Crystals of space group P3m1 that contain sulfur, calculated lattice parameter a and formation energy

Values of lattice parameter a and formation energy for 8 crystals of space group P3m1 that contain sulfur are given below. They were calculated with Quantum ESPRESSO at the rev-vdW-DF2 level. The mean atomic mass is not a calculated result. It follows from the formula. The calculations say nothing about whether each crystal can be made. Some of them exist only on paper.

```
crystal	a (Å)	mean atomic mass (u)	formation energy (eV/atom)
Re4Te5SeS2	3.3405	127	0.0829
TaMoTe2S2	3.4303	99	-0.6245
Re2Mo2Se7S	3.2651	96	-0.4247
Ta2Mo2Se7S	3.3607	95	-0.7871
ZnPbS2	3.9056	84	-0.6072
GeBiSb3S7	3.9251	73	-0.3671
Zn3In2S6	3.8743	56	-0.7368
ScGe2SbS5	3.8068	52	-0.7997
```

Crystals with a higher mean atomic mass mostly have a smaller lattice parameter a. Compare ZnPbS2 with ScGe2SbS5. The mean atomic mass is 84 u for ZnPbS2 and 52 u for ScGe2SbS5. The lattice parameter a is 3.9056 Å for ZnPbS2 and 3.8068 Å for ScGe2SbS5, so ZnPbS2 has the larger lattice parameter a despite its higher mean atomic mass. Mean lattice parameter a: 3.3221 Å for the 3 crystals that contain selenium, 3.7884 Å for the rest. Of all crystals listed, GeBiSb3S7 has the largest lattice parameter a (3.9251 Å) and Re2Mo2Se7S the smallest (3.2651 Å).